This table lists the mean nearest-neighbour distance and density of 11 crystals that contain silver. All values were calculated with PBEsol in Quantum ESPRESSO 7.5.

| crystal | structure | mean nearest-neighbour distance (Å) | density (g/cm³) |
|---|---|---|---|
| CaAgPt4 | Cmmm | 2.677 | 13.69 |
| AgPd3 | Cmmm | 2.749 | 11.79 |
| AlCu2Ag2 | R3m | 2.595 | 8.55 |
| AlGaAg2O4 | P2/m | 1.974 | 6.81 |
| Ag2HgSnTe3S | Cc | 2.596 | 6.49 |
| Cd2AgH3O | P4/mmm | 2.249 | 6.40 |
| ZnAg2O4 | I4_1/amd | 1.973 | 6.29 |
| CdAg2SnSe4 | I-42m | 2.585 | 5.86 |
| Al9CuAgIr | P4mm | 2.729 | 5.57 |
| Ca3Ag3AsP2 | P-62c | 2.732 | 5.46 |
| AgBr | wurtzite | 2.658 | 5.38 |

The mean nearest-neighbour distance ranges from 1.973 Å for ZnAg2O4 to 2.749 Å for AgPd3. Sorting by density does not put the crystals in any recognisable order of mean nearest-neighbour distance.